I ran 12 lithium interstitials through MACE at the MACE-MPA-0 level. The table gives their defect formation energy and maximum shift of a host atom.

| crystal | crystal structure | defect | defect formation energy (eV) | max. shift of a host atom (Å) |
|---|---|---|---|---|
| Li6LaYBi4 | P2/m | Li interstitial, cell of 25 atoms | 0.5 | 0.4 |
| NiSi3P4 | Fmm2 | Li interstitial, +0.75% biaxial strain in the (110) plane, cell of 33 atoms | 0.5 | 0.1 |
| LiNbO3 | R3c | Li interstitial, cell of 41 atoms | -2.1 | 0.4 |
| SiSn | zinc blende | Li interstitial, cell of 33 atoms | -0.2 | 0.0 |
| MgZn3O4 | P3m1 | Li interstitial, cell of 33 atoms | 0.1 | 0.1 |
| Ba2ZrNbO6 | P4/mmm | Li interstitial, cell of 31 atoms | 1.8 | 0.3 |
| SiO2 | P1 | Li interstitial, cell of 25 atoms | -1.0 | 0.2 |
| AlBP2 | R3m | Li interstitial, cell of 29 atoms | -0.3 | 0.1 |
| Sr2Au2AsP | P-6m2 | Li interstitial, cell of 25 atoms | 1.0 | 0.4 |
| In2O3 | Ia-3 | Li interstitial, cell of 41 atoms | -0.9 | 0.2 |
| KSnAs | P6_3mc | Li interstitial, cell of 25 atoms | 0.2 | 0.2 |
| GaAl3N4 | P-42m | Li interstitial, −3% biaxial strain in the (001) plane, cell of 33 atoms | 1.3 | 0.1 |

For defect formation energy, the Li interstitial in Ba2ZrNbO6 is at the top with 1.8 eV. The Li interstitial in LiNbO3 is at the bottom with -2.1 eV. I see no clear link between maximum shift of a host atom and defect formation energy in this table. For the defects: they are neutral, and atoms go to or come from the pure elements.